Point defects in crystals that contain indium: distance to the site's neighbours and density of states near the Fermi level from calculation

Each of the 12 point defects in crystals that contain indium in this table has its distance to the site's neighbours and density of states near the Fermi level from an r2SCAN calculation run in VASP.

```
crystal,crystal structure,defect,mean distance to neighbours (Å),DOS within 0.4 eV of the Fermi level (states/eV per atom)
ScZr2InN4,R3m,"Al-doped, cell of 32 atoms",2.178,0.194
Nb4InC3,P6_3/mmc,4.17% Zr,2.297,0.260
TiInNi2,Heusler,12.5% Hf,2.679,0.737
In2Pt,antifluorite,"Ir-doped, cell of 24 atoms",2.746,0.410
LuInAu2,Heusler,"Al-doped, cell of 32 atoms",2.792,0.349
In2Au,antifluorite,25% Ag,2.852,0.315
Sr2InPd2,C2/c,25% Ag,2.859,0.481
InAu3,Pmmn,12.5% Ga,2.929,0.286
Ti2InC,P6_3/mmc,12.5% Ag,3.069,0.418
CaIn2,P6_3/mmc,4.17% Ag,3.183,0.195
Al2GaInSb4,P222,"Cd-doped, cell of 32 atoms",3.203,0.342
LaInPt,P-62m,16.7% Pb,3.276,0.605
```

Of all the crystals listed, TiInNi2 with 12.5% Hf has the highest density of states near the Fermi level (0.737 states/eV per atom) and Al-doped ScZr2InN4 the lowest density of states near the Fermi level (0.194 states/eV per atom). Set against each other, the distances to the site's neighbours and densities of states near the Fermi level of these crystals scatter without a clear pattern.